# Density of states near the Fermi level and Fermi velocity of crystals that contain aluminium

Listed: density of states near the Fermi level and Fermi velocity of 9 crystals that contain aluminium, computed with LDA in FLEUR. Structures were relaxed beforehand with r2SCAN, not with the method used here. The mean atomic mass is not a calculated result. It follows from the formula.

| crystal | mean atomic mass (u) | DOS within 0.2 eV of the Fermi level (states/eV per atom) | mean Fermi velocity (×10⁵ m/s) |
|---|---|---|---|
| Ta2AlC (R3m) | 100.22 | 0.3 | 5.609 |
| Al2CoIr (Heusler) | 76.28 | 0.4 | 3.430 |
| NbAlCo2 (Heusler) | 59.44 | 0.8 | 2.192 |
| AlBSbAs (R3m) | 58.62 | 0.2 | 3.861 |
| TaAlCN (P3m1) | 58.49 | 0.5 | 2.550 |
| Al2Pd (antifluorite) | 53.46 | 0.4 | 10.543 |
| AlAs (NiAs type) | 50.95 | 0.2 | 6.649 |
| TiAlFe2 (Heusler) | 46.63 | 1.0 | 2.108 |
| TiAl (P4/mmm) | 37.42 | 0.9 | 3.538 |

Where the density of states near the Fermi level is higher, the Fermi velocity is usually lower. Against this trend, the Fermi velocity of Al2Pd (10.543 ×10⁵ m/s) is higher than that of AlBSbAs (3.861 ×10⁵ m/s), even though the density of states near the Fermi level of Al2Pd (0.4 states/eV per atom) is higher than that of AlBSbAs (0.2 states/eV per atom). The tendency is also broken by TiAl and TaAlCN. The density of states near the Fermi level of TiAl is higher than that of TaAlCN (0.9 states/eV per atom compared with 0.5 states/eV per atom), yet TiAl shows a higher Fermi velocity (3.538 ×10⁵ m/s compared with 2.550 ×10⁵ m/s).